Here are the calculated density, mean nearest-neighbour distance and band gap of 13 crystals that contain rubidium. Method: AM05, run in SIESTA.

| crystal | structure | density (g/cm³) | mean nearest-neighbour distance (Å) | band gap (eV) |
|---|---|---|---|---|
| Rb2CdPbI6 | P4/mmm | 4.42 | 3.2448 | 0.344 |
| RbCdBr3 | cubic perovskite | 4.29 | 2.9955 | 0.545 |
| Rb2Se2SN2O3 | Pm | 2.88 | 1.7847 | 1.068 |
| Rb2CdPbCl6 | P4/mmm | 3.54 | 2.8687 | 1.158 |
| Rb2CdPbF6 | P4/mmm | 4.94 | 2.4471 | 1.583 |
| Rb2GaInSe4 | I-42m | 4.63 | 2.7382 | 1.951 |
| Rb2ScInSe4 | I-42m | 4.37 | 2.8206 | 2.003 |
| Rb2GeS3 | C2/m | 2.96 | 2.5997 | 2.103 |
| Rb2KNb3O9 | P3m1 | 5.25 | 2.0782 | 2.206 |
| Rb2SnCl6 | Fm-3m | 3.05 | 2.7345 | 2.299 |
| RbCdF3 | cubic perovskite | 4.79 | 2.4117 | 3.200 |
| RbNaF2 | P4/mmm | 3.25 | 2.6510 | 4.928 |
| RbBF4 | Cmcm | 2.61 | 1.6535 | 7.772 |

We see no clear link between the density and the band gap here. The density is highest for Rb2KNb3O9, with 5.25 g/cm³, and lowest for RbBF4, with 2.61 g/cm³.